### Calculated densities of states near the Fermi level of crystals that contain indium

This table contains densities of states near the Fermi level of 8 crystals that contain indium. The values come from WC calculations run in GPAW. Structures used here come from an earlier relaxation with PBEsol. The mean atomic mass is not a calculated result. It follows from the chemical formula.

| crystal | structure | DOS within 0.2 eV of the Fermi level (states/eV per atom) | mean atomic mass (u) |
|---|---|---|---|
| InCuH2O2 | C2 | 0.0 | 35.4 |
| Ti3InO6 | R3 | 0.6 | 35.4 |
| InNi2BiO6 | R3 | 0.5 | 53.7 |
| InNiCu | P3m1 | 0.5 | 79.0 |
| GaIn3Se4 | Cmmm | 0.4 | 91.3 |
| Mn3In2Re3C2 | P4mm | 1.0 | 97.7 |
| InNi2AgBi | P3m1 | 0.4 | 109.8 |
| BaIn4 | I4/mmm | 0.3 | 119.3 |

The highest density of states near the Fermi level in the table belongs to Mn3In2Re3C2 (1.0 states/eV per atom), the lowest to InCuH2O2 (0.0 states/eV per atom). No clear relation between density of states near the Fermi level and mean atomic mass is seen in this table.